Calculated gap between filled and empty levels, substitution energy and change in volume per atom for aluminium-doped crystals that contain sulfur

Entries: 6 aluminium-doped crystals that contain sulfur. Columns: gap between filled and empty levels, substitution energy and change in volume per atom, as calculated with r2SCAN+D3(BJ) in the unnamed code.

| crystal | crystal structure | defect | gap between filled and empty levels (eV) | substitution energy (eV) | change in volume (%) |
|---|---|---|---|---|---|
| SiS2 | Ibam | Al-doped, cell of 48 atoms | 0.000 | 0.3 | 0.0 |
| WMoTe2S2 | Cm | Al-doped, cell of 36 atoms | 0.000 | 2.7 | 0.4 |
| Cd4Te3S | Pmm2 | Al-doped, cell of 32 atoms | 0.000 | 0.8 | -0.2 |
| Sb2AsS2 | C2/m | Al-doped, cell of 30 atoms | 0.321 | 0.7 | -0.6 |
| GaS | P6_3/mmc | Al-doped, cell of 32 atoms | 1.888 | -0.5 | 0.1 |
| Ga2S3 | P6_1 | Al-doped, cell of 30 atoms | 2.429 | -1.0 | -0.1 |

As a rule, though not without exceptions, a crystal with a higher substitution energy has a smaller gap between filled and empty levels. Al-doped Sb2AsS2 and Al-doped SiS2 run against this: Al-doped Sb2AsS2 has the higher substitution energy (0.7 eV against 0.3 eV), yet its gap between filled and empty levels is larger, 0.321 eV against 0.000 eV.